### Table of outward shift of the neighbours and maximum shift of a host atom: selenium vacancies in crystals that contain sulfur

Calculated with PBE+D3(BJ) in VASP, the outward shift of the neighbours and maximum shift of a host atom of 19 selenium vacancies in crystals that contain sulfur are listed here.

| crystal | crystal structure | defect | mean outward shift of neighbours (Å) | max. shift of a host atom (Å) |
|---|---|---|---|---|
| TiSnSe2S2 | P3m1 | Se vacancy (site 1 of 2), cell of 23 atoms | 0.24 | 0.244 |
| GeSnSe3S | P3m1 | Se vacancy (site 3 of 3), cell of 23 atoms | 0.14 | 0.143 |
| Nb3MoSe4S4 | Pm | Se vacancy (site 2 of 4), cell of 23 atoms | 0.05 | 0.301 |
| ZrSnSeS3 | P3m1 | Se vacancy, cell of 23 atoms | 0.05 | 0.056 |
| Hf3SeS5 | P3m1 | Se vacancy, cell of 35 atoms | 0.05 | 0.046 |
| Zr3HfSe6S2 | Pm | Se vacancy (site 2 of 6), cell of 23 atoms | 0.04 | 0.077 |
| Sn2Se3S | P3m1 | Se vacancy (site 1 of 3), cell of 23 atoms | 0.02 | 0.619 |
| Sn3Se5S | P3m1 | Se vacancy (site 5 of 5), cell of 35 atoms | 0.02 | 0.637 |
| Sn2SeS3 | P3m1 | Se vacancy, cell of 23 atoms | 0.00 | 0.621 |
| WMoSeS3 | Cm | Se vacancy, cell of 35 atoms | -0.02 | 0.096 |
| Mo4Se3S5 | P3m1 | Se vacancy (site 3 of 3), cell of 35 atoms | -0.03 | 0.032 |
| TiMoSe2S2 | P-6m2 | Se vacancy, cell of 23 atoms | -0.04 | 0.088 |
| Ta2Mo2Se3S5 | Pm | Se vacancy (site 1 of 3), cell of 23 atoms | -0.06 | 0.129 |
| VWSe2S2 | P3m1 | Se vacancy (next to 3 W), cell of 23 atoms | -0.06 | 0.076 |
| W2Se3S | P3m1 | Se vacancy (site 2 of 3), cell of 23 atoms | -0.08 | 0.097 |
| Ga3InSe3S | P3m1 | Se vacancy (site 3 of 3), cell of 31 atoms | -0.18 | 0.185 |
| Ga4Se3S | P3m1 | Se vacancy (site 1 of 3), cell of 31 atoms | -0.21 | 0.217 |
| Al4Se3S | P3m1 | Se vacancy (site 1 of 3), cell of 31 atoms | -0.25 | 0.261 |
| In4Se3S | P3m1 | Se vacancy (site 2 of 3), cell of 31 atoms | -0.27 | 0.276 |

The Se vacancy in Sn3Se5S has the largest maximum shift of a host atom in the table, 0.637 Å. The smallest belongs to the Se vacancy in Mo4Se3S5, with 0.032 Å. Knowing the maximum shift of a host atom of a crystal here says little about its outward shift of the neighbours. The maximum shift of a host atom averages 0.387 Å among the 6 crystals that contain tin and 0.145 Å among the rest.